This table collects 16 films with (0001) faces. Their mean nearest-neighbour distance and electron affinity were calculated with the unnamed code at the PBEsol level.

```
crystal         crystal structure                    film  mean nearest-neighbour distance (Å)  electron affinity (eV)
Te(0001)                   P3_221                  11.9 Å                               3.0491                     5.1
GeSb2Te4(0001)               R-3m                  12.9 Å                               2.9583                     4.0
Gd2O3(0001)                 P-3m1                   5.8 Å                               2.3005                     2.9
Y2O3(0001)                  P-3m1                   5.8 Å                               2.2649                     2.5
Sc2O3(0001)                 P-3m1                  22.2 Å                               2.0962                     3.3
In2O3(0001)                  R-3c                   7.3 Å                               2.0654                     5.1
Si3As3N(0001)              P6_3/m                   3.8 Å                               2.0612                     3.7
Sn3N4(0001)                P6_3/m                   3.4 Å                               2.0165                     4.9
GaInO3(0001)                  R-3                  18.8 Å                               1.9862                     4.5
SnO2(0001)                 P3_221                   8.4 Å                               1.9551                     5.6
LiNbO3(0001)                  R-3                   9.5 Å                               1.9145                     2.7
MgTiO3(0001)                  R-3                  13.9 Å                               1.8904                     2.3
TiZnO3(0001)                  R-3                   4.6 Å                               1.8752                     3.2
Ge3N4(0001)                P6_3/m                   4.6 Å                               1.7885                     5.7
GeO2(0001)                 P3_221                  19.0 Å                               1.7489                     5.0
SiO2(0001)                      –  13 Å, O at the surface                               1.5999                     4.6
```

Knowing the mean nearest-neighbour distance of a crystal here tells you little about its electron affinity. The mean nearest-neighbour distance spans from 1.5999 Å for SiO2(0001) up to 3.0491 Å for Te(0001). Similar mean nearest-neighbour distance does not guarantee similar electron affinity: Sc2O3(0001) has 2.0962 Å and 3.3 eV, while In2O3(0001) has 2.0654 Å and 5.1 eV.